## Volume per atom and density of states near the Fermi level for a set of crystals of space group P-4m2

For 15 crystals of space group P-4m2, volume per atom and density of states near the Fermi level were computed with VASP at the PBE level and are collected below.

| crystal | volume per atom (Å³) | DOS within 0.2 eV of the Fermi level (states/eV per atom) |
|---|---|---|
| TiNbO4 | 10.555 | 0.65 |
| HfTaO4 | 10.961 | 0.68 |
| MnFeCo2Ni4 | 11.239 | 0.94 |
| TiAlN2 | 11.525 | 0.59 |
| Sc2Co3Ru3C2 | 12.374 | 0.57 |
| NiPt2IrGe2 | 14.943 | 0.38 |
| Mg2CuAgAs2 | 18.220 | 0.08 |
| BSbP2 | 18.262 | 0.33 |
| GaIn3Pt2 | 21.608 | 0.41 |
| La2CoCuSb4 | 24.928 | 0.69 |
| GaSbP2 | 25.460 | 0.45 |
| LiAgSnSb2 | 28.491 | 0.17 |
| GaSbAs2 | 29.011 | 0.47 |
| Sb2AsP | 29.582 | 0.41 |
| Sr3Mg2Zr3 | 31.009 | 1.30 |

Across the set, volume per atom spans 10.555 Å³ (TiNbO4) to 31.009 Å³ (Sr3Mg2Zr3). Across these crystals, volume per atom does not follow density of states near the Fermi level in any evident way.

Crystals that contain antimony (6 in total) have a mean volume per atom of 25.956 Å³, against 15.826 Å³ for the others. With a density of states near the Fermi level of 0.68 states/eV per atom, HfTaO4 is close to La2CoCuSb4 (0.69 states/eV per atom). Their volumes per atom, however, are 10.961 Å³ and 24.928 Å³.

As with any such calculation, the results leave open whether all of these crystals can be made. Several exist only on paper.